# Mean nearest-neighbour distance and work function of films with (311) faces, calculated values

Calculated mean nearest-neighbour distance and work function of 13 films with (311) faces are collected in the table. All values were obtained with PBEsol in Quantum ESPRESSO.

```
crystal      crystal structure                     film  mean nearest-neighbour distance (Å)  work function (eV)
Sr(311)                      –   8 Å, Sr at the surface                               3.9603                 2.5
Sr9Ca2(311)                  –   8 Å, Ca at the surface                               3.8789                 2.7
Sr9Pb2(311)                  –   8 Å, Pb at the surface                               3.4602                 2.8
La(311)                    fcc                   10.8 Å                               3.5192                 3.0
Ti2Al7(311)                  –  11 Å, Ti at the surface                               2.7088                 3.7
SrB6(311)                Pm-3m                    3.8 Å                               1.8018                 3.8
Fe2Pd7(311)                  –  10 Å, Fe at the surface                               2.5868                 4.3
Al(311)                      –  11 Å, Al at the surface                               2.8107                 4.3
Al2Pt(311)        antifluorite                   10.7 Å                               2.4882                 4.4
Cu(311)                    fcc                    9.7 Å                               2.4665                 4.6
Cu2Pd7(311)                  –  10 Å, Cu at the surface                               2.6083                 4.9
Cu3Pt(311)          Cu3Au type                    6.6 Å                               2.4975                 4.9
Pd(311)                      –  10 Å, Pd at the surface                               2.6867                 5.0
```

The mean nearest-neighbour distance is largest for Sr(311) (3.9603 Å) and smallest for SrB6(311) (1.8018 Å). The work function mostly decreases as the mean nearest-neighbour distance increases.

Pd(311) departs from this trend. Its mean nearest-neighbour distance is larger than that of SrB6(311) (2.6867 Å against 1.8018 Å), yet its work function is larger (5.0 eV against 3.8 eV). Ti2Al7(311) and Pd(311) are close in mean nearest-neighbour distance (2.7088 Å versus 2.6867 Å) but differ clearly in work function (3.7 eV versus 5.0 eV).